### Band gap, formation energy and maximum atomic spin moment for a set of crystals that contain oxygen

The following table contains calculated values of the band gap, formation energy and maximum atomic spin moment for 12 crystals that contain oxygen. The calculations were carried out in VASP with rev-vdW-DF2.

| crystal | structure | band gap (eV) | formation energy (eV/atom) | max. spin moment of an atom (μB) |
|---|---|---|---|---|
| NiH2O2 | P3m1 | 0.584 | -0.67 | 1.5 |
| FeSbSO2 | Pmm2 | 0.000 | -0.71 | 2.5 |
| CoI2O8 | R-3 | 0.000 | -0.35 | 0.1 |
| MoO2 | fluorite | 0.239 | -1.87 | 1.8 |
| Cr2SeI2O | Pmm2 | 0.000 | -0.71 | 3.1 |
| NbFeSe2O2 | P2/m | 0.000 | -1.17 | 2.8 |
| MoO2 | rutile | 0.000 | -1.94 | 1.7 |
| FePO3 | C2/m | 0.324 | -1.51 | 3.5 |
| TiBiO3 | P4mm | 0.000 | -2.22 | 0.4 |
| NiPdW2O8 | Immm | 0.000 | -1.64 | 1.3 |
| ZnFeO2 | P4/mmm | 0.000 | -1.02 | 2.7 |
| CuSnO3 | Pmma | 0.000 | -1.17 | 0.6 |

CoI2O8 is found to have the highest formation energy in the table (-0.35 eV/atom), while TiBiO3 has the lowest (-2.22 eV/atom). The values of the maximum atomic spin moment and of the formation energy show no evident relation to each other in this table.